### Band gaps of crystals that contain tellurium

I calculated the band gaps of 8 crystals that contain tellurium with PBEsol, using ABINIT, and the table lists the results. The structures used here had been relaxed beforehand with PBE, not with the method of the calculations themselves. Unlike the other columns, the mean atomic mass comes from the formula and not from any calculation.

\begin{tabular}{lrr}
\hline
crystal & mean atomic mass (u) & band gap (eV) \\
\hline
PbTe (NiAs type) & 167.40 & 0.0 \\
LuTe (rock salt) & 151.28 & 0.0 \\
CdHg2Te3 (P3m1) & 149.40 & 0.0 \\
HgCdTe2 (F-43m) & 142.05 & 0.0 \\
SnPbTeS (Pm) & 121.39 & 0.4 \\
Zn3Te2Se (P3m1) & 88.39 & 0.5 \\
MgZnTe2 (P-4m2) & 86.22 & 1.4 \\
Zn4TeSeS2 (P-4m2) & 66.53 & 0.9 \\
\hline
\end{tabular}

Where one crystal has a larger band gap than another, its mean atomic mass is usually lower. The tendency does not hold for MgZnTe2 and Zn4TeSeS2: with 1.4 eV the band gap of MgZnTe2 is larger than the 0.9 eV of Zn4TeSeS2, while the mean atomic mass of MgZnTe2, 86.22 u, is higher than that of Zn4TeSeS2, 66.53 u.

With PBEsol, I expect band gaps that are usually smaller than the measured values.